## Band gaps of crystals that contain selenium from calculation

The table lists 11 crystals that contain selenium with their band gaps, calculated with MS2 in GPAW. The structures used here had first been relaxed with rev-vdW-DF2. The mean atomic mass is not a result of the calculations. It follows from the formula.

| crystal | structure | band gap (eV) | mean atomic mass (u) |
|---|---|---|---|
| Pb4TeSeS2 | Pm | 0.5 | 137.44 |
| Mn4Te3Se | P4mm | 0.6 | 85.19 |
| Zr2SeS3 | P3m1 | 0.8 | 59.60 |
| Sn4TeSeS2 | Pm | 0.4 | 93.19 |
| HfPtMoSe6 | R3 | 0.0 | 104.82 |
| Ti2W2Te6SeS | Pm | 0.0 | 111.67 |
| TaWTe2Se2 | P3m1 | 0.0 | 129.66 |
| ScGe2SbSe5 | P3m1 | 0.6 | 78.54 |
| Pb4TeSe2S | Pm | 0.3 | 143.30 |
| ZrPtSnSe6 | R3 | 0.7 | 97.65 |
| SnSe | Pnma | 0.6 | 98.84 |

Crystals with a larger band gap mostly have a lower mean atomic mass. For Pb4TeSeS2 and HfPtMoSe6, the band gap is 0.5 eV and 0.0 eV, and the mean atomic mass is 137.44 u and 104.82 u. Here the crystal with the larger band gap has the higher mean atomic mass, against the tendency. Pb4TeSe2S and Ti2W2Te6SeS form a further exception: Pb4TeSe2S has the larger band gap (0.3 eV against 0.0 eV), yet its mean atomic mass of 143.30 u is higher than the 111.67 u of Ti2W2Te6SeS.